For 12 films with (010) faces, work function and surface energy were computed at the PBEsol level using Quantum ESPRESSO and are summarized in the table.

| crystal | crystal structure | film | work function (eV) | surface energy (J/m²) |
|---|---|---|---|---|
| TiRuO4(010) | Cmmm | 9.9 Å | 5.485 | 0.7 |
| NiAs2(010) | Pnnm | 14.4 Å | 4.881 | 1.2 |
| WMo(010) | Cmmm | 6.7 Å | 4.870 | 3.4 |
| W2Mo(010) | Fmmm | 11.1 Å | 4.775 | 3.4 |
| Ni2SiGe(010) | Pmn2_1 | 15.7 Å | 4.688 | 2.0 |
| TiTaAl4(010) | Amm2 | 5.8 Å | 4.370 | 2.0 |
| Al3Cu(010) | R-3m | 7.0 Å | 4.196 | 1.2 |
| ZrMo2N3(010) | Cmc2_1 | 15.0 Å | 4.094 | 2.0 |
| TiNbGe2(010) | Cmmm | 7.0 Å | 4.043 | 1.3 |
| InPb(010) | C2/m | 10.3 Å | 3.887 | 0.5 |
| HfTaSi(010) | Ima2 | 6.3 Å | 3.524 | 3.2 |
| Nb2CN(010) | Pmmn | 4.4 Å | 3.437 | 1.6 |

NiAs2(010) and WMo(010) have nearly equal work function (4.881 eV and 4.870 eV) but clearly different surface energy (1.2 J/m² and 3.4 J/m²). Work function and surface energy show no systematic correlation here.